The table below lists the surface energy and mean nearest-neighbour distance of 8 films with (10-10) faces, calculated with SevenNet-0 in SevenNet 0.13.0.

| crystal | crystal structure | film | surface energy (J/m²) | mean nearest-neighbour distance (Å) |
|---|---|---|---|---|
| ZnO(10-10) | wurtzite | 8.4 Å | 0.821 | 1.9298 |
| GaInN2(10-10) | R-3m | 5.5 Å | 0.892 | 1.9641 |
| YSc2N3(10-10) | P-3m1 | 5.6 Å | 2.490 | 2.0230 |
| Co2Rh(10-10) | CdI2 type | 4.5 Å | 2.171 | 2.3995 |
| CoIr(10-10) | NiAs type | 6.9 Å | 2.316 | 2.5107 |
| CuSe(10-10) | NiAs type | 10.1 Å | 0.280 | 2.5294 |
| CaGe2(10-10) | P6_3mc | 6.9 Å | 0.637 | 2.7036 |
| RhPb(10-10) | P6/mmm | 16.4 Å | 1.029 | 2.7799 |

- The surface energy does not appear to follow the mean nearest-neighbour distance in any clear way across this table.
- The mean nearest-neighbour distance is largest for RhPb(10-10), where it reaches 2.7799 Å, and smallest for ZnO(10-10), where it comes to 1.9298 Å.
- A similar mean nearest-neighbour distance does not guarantee a similar surface energy. For CoIr(10-10) and CuSe(10-10) the mean nearest-neighbour distance is 2.5107 Å and 2.5294 Å, but the surface energy is 2.316 J/m² and 0.280 J/m².